The band gaps given here for 14 crystals that contain carbon came from HSE06 calculations run in VASP. The structures used here had first been relaxed with PBEsol. The mean atomic mass was worked out from the formula and was not part of the computed results.

| crystal | structure | mean atomic mass (u) | band gap (eV) |
|---|---|---|---|
| Y6AlGaC2 | Fm-3m | 65 | 0.0 |
| NaTi2PC | P4mm | 32 | 0.0 |
| VAlC2 | P6_3mc | 25 | 1.2 |
| Sc3TlC | Pm-3m | 70 | 0.0 |
| NaTi2SbC | P4/mmm | 50 | 0.0 |
| Li2CN2 | I4/mmm | 11 | 4.9 |
| CO2 | P6_3/mmc | 15 | 5.9 |
| SrC2 | C2/c | 37 | 3.4 |
| MgSnSeC | R3m | 58 | 0.2 |
| MgC2 | C2/c | 16 | 4.0 |
| K4HgCS | R3m | 57 | 0.8 |
| NbGaC2 | P6_3mc | 47 | 0.7 |
| BaTiCO | P3m1 | 53 | 1.9 |
| Al8C4SO3 | R3m | 21 | 0.4 |

In most pairs of crystals, the one with the higher mean atomic mass had the smaller band gap. K4HgCS and NaTi2PC did not fit this. The mean atomic mass of K4HgCS was higher (57 u against 32 u), but its band gap, 0.8 eV, was larger than the 0.0 eV of NaTi2PC. Likewise, BaTiCO had a higher mean atomic mass than Al8C4SO3, 53 u compared with 21 u. Its band gap, at 1.9 eV, was nevertheless larger than the 0.4 eV recorded for Al8C4SO3.